### Crystals of space group I4/mmm that contain molybdenum: volume per atom and density

This record gives calculated volume per atom and density for 9 crystals of space group I4/mmm that contain molybdenum. The calculations were run in SIESTA with PBEsol. The mean atomic mass listed was obtained from the formula of each crystal.

```
crystal   mean atomic mass (u)  volume per atom (Å³)  density (g/cm³)
Ti3Mo2N5                 40.55                  9.61             7.01
MoSi2                    50.71                 13.29             6.33
Al3Mo2                   54.57                 15.25             5.94
Ba2MoO4                  62.09                 15.28             6.75
LaMo2B2                  70.49                 15.14             7.73
RuMo2                    97.66                 14.96            10.84
CoPtMo2                 111.48                 13.77            13.44
W2Mo                    154.54                 15.66            16.39
W5Mo2                   158.73                 15.69            16.80
```

The upper end of the volume per atom range was 15.69 Å³, for W5Mo2. The lower end was 9.61 Å³, for Ti3Mo2N5. As a rule, where the mean atomic mass was higher, the volume per atom was larger too.

CoPtMo2 and Al3Mo2 went against this trend. CoPtMo2 had the higher mean atomic mass of the two (111.48 u against 54.57 u), yet its volume per atom was smaller: 13.77 Å³ against 15.25 Å³. The tendency also failed for RuMo2 compared with Ba2MoO4. The mean atomic mass was higher for RuMo2, at 97.66 u against 62.09 u for Ba2MoO4, and yet the volume per atom of RuMo2, at 14.96 Å³, was smaller than the 15.28 Å³ of Ba2MoO4.